# Change in volume per atom and distance to the site's neighbours of point defects in crystals that contain oxygen

This table holds change in volume per atom and distance to the site's neighbours for 9 point defects in crystals that contain oxygen. The calculations used PET-MAD-S 1.6 as implemented in UPET.

```
crystal     crystal structure                                                             defect  change in volume (%)  mean distance to neighbours (Å)
MgZn2CdO4                Pmm2  In-doped, −3% biaxial strain in the (100) plane, cell of 32 atoms                -0.246                            2.059
Ba2SrHf3O9               Cmmm                                                            11.1% F                 1.154                            2.089
BaBiO3                    R-3                                         Se-doped, cell of 30 atoms                -1.853                            1.833
In2O3                    R-3c                                                             25% Sn                 1.626                            2.148
BaZrO3                 I4/mcm                                                           16.7% Cl                10.596                            2.588
MgCu2O3                  Pmmn                                                            16.7% C                -0.031                            2.081
TiO2                 I4_1/amd  Hf-doped, −1% biaxial strain in the (001) plane, cell of 30 atoms                 2.168                            2.044
W3MoO12                  P4mm                                         Nb-doped, cell of 32 atoms                 1.192                            1.917
Cu2SeO                  P-4m2                     25% H, −1.6% biaxial strain in the (001) plane                -0.669                            1.871
```

BaZrO3 with 16.7% Cl has the largest distance to the site's neighbours, at 2.588 Å. Se-doped BaBiO3 has the smallest distance to the site's neighbours, at 1.833 Å. In most cases, the crystal with the larger distance to the site's neighbours also has the larger change in volume per atom. Ba2SrHf3O9 with 11.1% F and Hf-doped TiO2 break the trend. With 2.089 Å, the distance to the site's neighbours of Ba2SrHf3O9 with 11.1% F is larger than the 2.044 Å of Hf-doped TiO2. The change in volume per atom of Ba2SrHf3O9 with 11.1% F is smaller, though: 1.154 % against 2.168 %.